The table lists the ionisation energy, electron affinity and minimum direct gap of 9 films with (110) faces, calculated at the PBE+D3(BJ) level with SIESTA 5.4.2. All calculations were performed on structures previously relaxed at the PBEsol level.

\begin{tabular}{lrrrrr}
\hline
crystal & crystal structure & film & ionisation energy (eV) & electron affinity (eV) & minimum direct gap (eV) \\
\hline
KNaSe(110) & half-Heusler & 10.3 Å & 3.5 & 1.4 & 2.2 \\
C(110) & diamond & 5.0 Å, H-capped & 3.6 & 0.5 & 3.2 \\
In5Bi2Sb3(110) & – & 12 Å, Bi at the surface & 4.0 & 3.4 & 0.6 \\
InSb(110) & – & 12 Å, Sb at the surface & 4.4 & 3.7 & 0.7 \\
GaAlN2(110) & P4/mmm & 4.1 Å & 4.4 & 3.2 & 2.1 \\
In5Sb3As2(110) & – & 12 Å, As at the surface & 4.5 & 4.0 & 0.6 \\
In5Sb3P2(110) & – & 12 Å, P at the surface & 4.6 & 4.2 & 0.4 \\
In2AsP(110) & I-42d & 4.2 Å & 5.2 & 3.4 & 2.0 \\
MgCdSe2(110) & I-42d & 8.5 Å & 6.1 & 3.8 & 2.3 \\
\hline
\end{tabular}

Of all entries, MgCdSe2(110) shows the highest ionisation energy, 6.1 eV, whereas the ionisation energy of KNaSe(110), 3.5 eV, is the lowest. In general, the ionisation energy is higher where the electron affinity is larger, although the relation is not strict. A counterexample is given by In5Sb3As2(110) and In2AsP(110). With an electron affinity of 4.0 eV, In5Sb3As2(110) exceeds In2AsP(110) (3.4 eV) in this respect, but its ionisation energy, 4.5 eV, is lower than the 5.2 eV found for In2AsP(110).